Density of states near the Fermi level, Fermi velocity and lattice parameter a across a set of crystals of space group R-3m

The 7 crystals of space group R-3m in the following table are characterised by their density of states near the Fermi level, Fermi velocity and lattice parameter a, each value being the result of a calculation with WC in Quantum ESPRESSO.

| crystal | DOS within 0.2 eV of the Fermi level (states/eV per atom) | mean Fermi velocity (×10⁵ m/s) | a (Å) |
|---|---|---|---|
| Pd | 2.269 | 2.3 | 2.7387 |
| NiPt | 1.472 | 3.4 | 2.6829 |
| CoPt | 1.014 | 4.1 | 2.6711 |
| CuPdO2 | 0.799 | 3.0 | 2.9145 |
| RuMoN2 | 0.685 | 4.7 | 3.1727 |
| CuPt | 0.430 | 7.4 | 2.7013 |
| CoPdO2 | 0.181 | 4.7 | 2.8174 |

Comparing the Fermi velocity with the density of states near the Fermi level, one finds that a higher Fermi velocity goes with a lower density of states near the Fermi level in most of the table. A departure from this tendency is seen for NiPt and CuPdO2. Of the two, NiPt has the higher Fermi velocity, 3.4 ×10⁵ m/s compared with 3.0 ×10⁵ m/s, whereas its density of states near the Fermi level, 1.472 states/eV per atom, is higher than the 0.799 states/eV per atom of CuPdO2. Among the 3 crystals that contain palladium, the Fermi velocity is 3.3 ×10⁵ m/s on average, while the remaining crystals give a mean of 4.9 ×10⁵ m/s. Of the crystals listed, CuPt has the highest Fermi velocity, 7.4 ×10⁵ m/s, and Pd the lowest, at 2.3 ×10⁵ m/s.